We calculated the densities of states near the Fermi level of 10 crystals of four elements with PBEsol, using CP2K, and collected the results in the table below. All calculations used structures previously relaxed with PBE. The mean atomic mass was not a result of the calculations but followed from the chemical formula.

```
crystal     structure  mean atomic mass (u)  DOS within 0.2 eV of the Fermi level (states/eV per atom)
Zr2HfTiN4        Pmm2                    58                                                      0.289
MgZnSn2O4        Pmmm                    49                                                      0.268
TaAl5CuW       P4/mmm                    70                                                      0.384
HfNbAlC         P-3m1                    78                                                      0.308
Li2VOsO6           R3                    35                                                      0.551
Ta3VWC5           R3m                    84                                                      0.413
SrZrGa4Pd4       P4mm                    88                                                      0.566
NiPt2IrSi4         Pm                    94                                                      0.262
CdAu2Pt2Ge      P-6m2                   162                                                      0.407
Cs2TlNiF6       Fm-3m                    64                                                      0.305
```

The values gave no indication of a clear link between the density of states near the Fermi level and the mean atomic mass.

The calculations did not show that all of the crystals can be prepared. Some of them exist only on paper.